**Crystals that contain nitrogen compared by densities of states near the Fermi level**

For 9 crystals that contain nitrogen, the densities of states near the Fermi level were calculated with r2SCAN, using VASP. The results are collected in the table that follows. The atomic positions and cell shapes come from a prior relaxation at the PBE level. The column for mean atomic mass stands apart from the others, since it is obtained from the formula alone.

```
crystal	structure	DOS within 0.2 eV of the Fermi level (states/eV per atom)	mean atomic mass (u)
HfTiCrN3	P3m1	0.34	53
InPb2N	P6_3/mmc	0.41	136
HfTiWN3	P3m1	0.47	75
Ti4CN	Cmmm	0.52	36
ZrHf2TiN4	Pmm2	0.35	69
TaWMoN3	P3m1	0.48	84
ZrTiN	Pmn2_1	0.46	51
Ga3AsPN	P3m1	0.08	55
Ta2N	P-31m	0.31	125
```

No consistent connection between mean atomic mass and density of states near the Fermi level can be read from these values. Of all the entries, Ti4CN shows the highest density of states near the Fermi level and Ga3AsPN the lowest: 0.52 states/eV per atom against 0.08 states/eV per atom.

Not every crystal in this list is known to be obtainable, and calculations of this sort cannot decide the question. A few exist only on paper.